Density, formation energy and volume per atom: crystals that contain bismuth

We calculated the density, formation energy and volume per atom of 10 crystals that contain bismuth with PBE, using VASP. The table collects the results. Mean atomic mass is given for reference. It is determined by the formula, not computed.

```
crystal             density (g/cm³)  formation energy (eV/atom)  volume per atom (Å³)  mean atomic mass (u)
Mg10GaBi (C2)                   3.1                     −0.0378                  23.0                  43.5
KTi2BiO6 (Amm2)                 5.7                     −2.4487                  12.8                  44.0
GaIn2BiSb2 (Cm)                 5.9                     −0.0753                  35.4                 125.3
In3BiO6 (R3)                    7.6                     −1.4462                  14.1                  64.9
CdBi2O6 (Pmn2_1)                7.7                     −0.7813                  14.9                  69.6
AgBiO2 (Pmc2_1)                 8.6                     −0.6899                  16.8                  87.2
TaBiO4 (Cmmm)                   8.6                     −2.0958                  14.5                  75.7
AuBiO2 (P4mm)                  11.0                     −0.3349                  16.5                 109.5
Pt2SnBi (P-6m2)                13.4                     −0.3916                  22.3                 179.5
Ag2Au7Sn2Bi (P3m1)             14.0                     −0.0285                  20.2                 170.1
```

Crystals with a higher formation energy mostly have a larger volume per atom too. Compare Ag2Au7Sn2Bi and GaIn2BiSb2. The formation energy of Ag2Au7Sn2Bi is higher, −0.0285 eV/atom against −0.0753 eV/atom, but its volume per atom is smaller: 20.2 Å³ against 35.4 Å³. The volume per atom ranges from 12.8 Å³ for KTi2BiO6 up to 35.4 Å³ for GaIn2BiSb2.

Whether all of these crystals can be made is not something these calculations show. Some are known only on paper.